## Values of gap between filled and empty levels and defect formation energy for a set of point defects in crystals that contain cadmium

We look at 13 point defects in crystals that contain cadmium in this table. The columns hold the gap between filled and empty levels and defect formation energy. Every value was calculated with the unnamed code using r2SCAN.

```
crystal,crystal structure,defect,gap between filled and empty levels (eV),defect formation energy (eV)
Zn3CdHg3Te7,R3m,"Zn-on-Hg antisite (site 2 of 3), cell of 42 atoms",0.444,-0.786
Cd2SeS,I-42d,"Se-on-S antisite, cell of 40 atoms",1.249,0.140
MgZn3Cd2O6,Cm,"Cd-on-Zn antisite (site 1 of 3), cell of 36 atoms",0.877,1.102
CdPtF6,R-3,"Cd-on-Pt antisite, cell of 32 atoms",0.000,1.252
Zn5CdO6,P3m1,"Zn interstitial, cell of 37 atoms",0.319,1.494
Zn3CdSn2O8,Pm,"O interstitial, cell of 29 atoms",1.341,1.507
CdPbAs2,I-42d,"As-on-Cd antisite, cell of 32 atoms",0.000,1.535
CdHgTeSe,P3m1,"Hg vacancy, cell of 35 atoms",0.000,2.071
Zn2CdHg3Se3S3,P31m,"Hg-on-Se antisite, cell of 36 atoms",0.144,2.775
ZnCd3S4,P-43m,"S vacancy, cell of 31 atoms",2.237,2.852
MgZnCdO3,Cm,"Zn interstitial, cell of 37 atoms",0.000,2.876
ZnCd3Te2Se2,P3m1,"Cd-on-Se antisite (next to 1 Cd and 3 Zn), cell of 32 atoms",0.021,3.485
Mg5Cd2O7,C2/m,"O vacancy (site 4 of 4), cell of 41 atoms",2.533,4.654
```

Start with the extremes. The O vacancy in Mg5Cd2O7 has the highest defect formation energy in the table, at 4.654 eV. The Zn-on-Hg antisite in Zn3CdHg3Te7 has the lowest, at -0.786 eV. In this table, knowing the gap between filled and empty levels of a crystal tells you little about its defect formation energy. The two are not clearly linked. The defect energies refer to exchange of atoms with the pure elements. The defects themselves are neutral.